Below are 12 crystals of space group R-3m with their effective hole mass and formation energy. I computed every value in VASP at the rev-vdW-DF2 level.

| crystal | hole mass (mₑ) | formation energy (eV/atom) |
|---|---|---|
| SrGeI2F2 | 0.67 | −1.802 |
| MgHgO2 | 1.35 | −1.689 |
| HfCdCl6 | 3.81 | −1.616 |
| Sc2TeSe2 | 0.26 | −1.511 |
| ScInN2 | 0.42 | −0.950 |
| MgPbI4 | 0.94 | −0.912 |
| NiCl2 | 1.25 | −0.761 |
| InBi3S6 | 0.43 | −0.510 |
| AlSiSe | 0.33 | −0.510 |
| Bi2TeSe2 | 0.18 | −0.305 |
| MnBi2Te4 | 0.27 | −0.151 |
| P2Te2S | 0.23 | 0.064 |

The formation energy ranges from −1.802 eV/atom for SrGeI2F2 up to 0.064 eV/atom for P2Te2S. On the whole, a larger effective hole mass goes with a lower formation energy in this table. This does not hold for InBi3S6 and Sc2TeSe2: InBi3S6 has the larger effective hole mass of the two, 0.43 mₑ against 0.26 mₑ, and still the higher formation energy, −0.510 eV/atom against −1.511 eV/atom.